This table gives calculated gap between filled and empty levels and maximum atomic spin moment for 7 germanium-doped crystals. The calculations used mBJ and were run in VASP 6.6.1. Before these calculations, all structures had been relaxed using PBE.

```
crystal     crystal structure                      defect  gap between filled and empty levels (eV)  max. spin moment of an atom (μB)
KBe2BO3F2                 R32  Ge-doped, cell of 36 atoms                                      4.78                              0.50
AlTlF4                 I4/mcm  Ge-doped, cell of 24 atoms                                      1.49                              0.49
LiP5                   Pna2_1  Ge-doped, cell of 24 atoms                                      0.77                              0.31
Na2LiGaAs2               Cmce  Ge-doped, cell of 24 atoms                                      0.51                              0.30
Al4P3N                  P-43m  Ge-doped, cell of 32 atoms                                      0.40                              0.30
YScGaN3                  P3m1  Ge-doped, cell of 24 atoms                                      0.13                              0.25
NbPO5                  P4/nmm  Ge-doped, cell of 28 atoms                                      0.00                              0.10
```

The largest maximum atomic spin moment belongs to Ge-doped KBe2BO3F2 (0.50 μB), the smallest to Ge-doped NbPO5 (0.10 μB). In most cases, a crystal with a larger gap between filled and empty levels than another also has the larger maximum atomic spin moment of the two.